Calculated values of formation energy and band gap are given below for 9 crystals that contain caesium. All were obtained with AM05 using SIESTA.

| crystal | structure | formation energy (eV/atom) | band gap (eV) |
|---|---|---|---|
| Cs3KAu4 | Im-3m | -0.19 | 0.27 |
| Cs4MoS4 | P-43m | -1.02 | 0.28 |
| Cs3Rb2Ca2As3 | Imm2 | -0.65 | 0.29 |
| CsK2Bi | Heusler | -0.48 | 0.39 |
| CsPbICl2 | P4/mmm | -1.50 | 1.49 |
| CsSnBr2Cl | Pmmm | -1.44 | 1.86 |
| Cs2GeSnCl6 | Pm | -1.58 | 3.23 |
| CsLi3Br4 | Pm-3m | -1.51 | 3.27 |
| Cs4IBr3 | Im-3m | -2.00 | 4.25 |

Crystals with a higher formation energy tend to have a smaller band gap. An exception is formed by CsK2Bi and Cs4MoS4: the formation energy of CsK2Bi (-0.48 eV/atom) is higher than that of Cs4MoS4 (-1.02 eV/atom), yet its band gap (0.39 eV) is larger than that of Cs4MoS4 (0.28 eV).